# Crystals that contain hafnium: density and maximum zone-centre phonon frequency without LO shift

I calculated the density and maximum zone-centre phonon frequency without LO shift of 12 crystals that contain hafnium with PET-OMAD-S in UPET, and the table below lists the results. Mean atomic masses follow from the formulas alone. Not all of these crystals are known to be makeable. Calculations like these cannot settle that, and some exist only on paper.

```
crystal            density (g/cm³)  mean atomic mass (u)  max. phonon at Γ, no LO shift (cm⁻¹)
ZrHfSi4N8 (Pm)                 4.8                 35.29                               1003.70
HfSiGeN4 (Cm)                  7.5                 47.89                                932.01
Hf3Si2GeN8 (Pm)                6.9                 55.45                                940.73
ZrHfSiN3 (I4mm)                8.9                 56.64                                664.51
HfAg2MoO6 (R-3)                8.1                 58.62                                834.95
Hf3Ge3N8 (R3)                  7.8                 61.82                                825.41
HfO2 (P4_2/mnm)                9.4                 70.16                                772.30
HfTiSi (P6_3/mmc)              8.6                 84.81                                347.92
Hf2NbWGe8 (Pmmm)              10.3                101.23                                229.64
HfPdSi (Pnma)                 11.0                104.33                                358.97
HfW3Si4 (Pmm2)                11.4                105.29                                442.67
ZrHf (WC type)                10.1                134.86                                141.58
```

Of all rows, ZrHfSi4N8 shows the highest maximum zone-centre phonon frequency without LO shift, at 1003.70 cm⁻¹. The lowest maximum zone-centre phonon frequency without LO shift belongs to ZrHf, at 141.58 cm⁻¹. The maximum zone-centre phonon frequency without LO shift and the mean atomic mass tend to move in opposite directions in this table, although a few rows break the pattern. One exception is Hf3Ge3N8: its maximum zone-centre phonon frequency without LO shift is higher than that of ZrHfSiN3 (825.41 cm⁻¹ against 664.51 cm⁻¹), yet its mean atomic mass is higher (61.82 u against 56.64 u). HfW3Si4 and HfTiSi also go against the trend. HfW3Si4 has the higher maximum zone-centre phonon frequency without LO shift of the two (442.67 cm⁻¹ against 347.92 cm⁻¹), but its mean atomic mass is higher than that of HfTiSi (105.29 u against 84.81 u). The 5 crystals that contain nitrogen have a mean maximum zone-centre phonon frequency without LO shift of 873.27 cm⁻¹, the others one of 446.86 cm⁻¹.